Films with (10-10) faces, calculated electron affinity, ionisation energy and band gap

The following table contains calculated values of the electron affinity, ionisation energy and band gap for 10 films with (10-10) faces. The calculations were carried out in SIESTA 5.4.2 with LDA. Prior to these calculations, all structures were relaxed with PBEsol.

```
crystal	crystal structure	film	electron affinity (eV)	ionisation energy (eV)	band gap (eV)
SiGe3(10-10)	P6_3mc	13.7 Å, H-capped	3.8	4.4	0.607
AlN(10-10)	wurtzite	5.4 Å	3.3	6.0	2.671
Li2ZrF6(10-10)	P-31m	8.6 Å	2.2	8.9	6.718
GaN(10-10)	wurtzite	11.0 Å	4.2	5.9	1.722
GeC(10-10)	wurtzite	11.2 Å, H-capped	1.8	4.4	2.590
MgSe(10-10)	wurtzite	7.3 Å	3.8	6.5	2.768
Al5GaN6(10-10)	P31m	4.7 Å	3.7	5.7	1.984
CaLiP(10-10)	P-62m	6.0 Å	1.9	2.8	0.876
SiC(10-10)	P6_3mc	8.0 Å, H-capped	2.5	5.2	2.701
SiGe5C6(10-10)	P31m	4.8 Å	4.9	5.0	0.165
```

Crystals with a higher ionisation energy mostly have a larger band gap as well. This does not hold for GaN(10-10) and GeC(10-10). The ionisation energy of GaN(10-10) is higher (5.9 eV against 4.4 eV), but its band gap is smaller (1.722 eV against 2.590 eV). Similarly, the tendency is not reproduced in the comparison of SiGe5C6(10-10) with CaLiP(10-10). Of the two, SiGe5C6(10-10) has the higher ionisation energy (5.0 eV, compared with 2.8 eV for CaLiP(10-10)), while its band gap (0.165 eV) is smaller than that of CaLiP(10-10) (0.876 eV). Of the crystals listed, Li2ZrF6(10-10) has the largest band gap, at 6.718 eV, and SiGe5C6(10-10) the smallest, at 0.165 eV.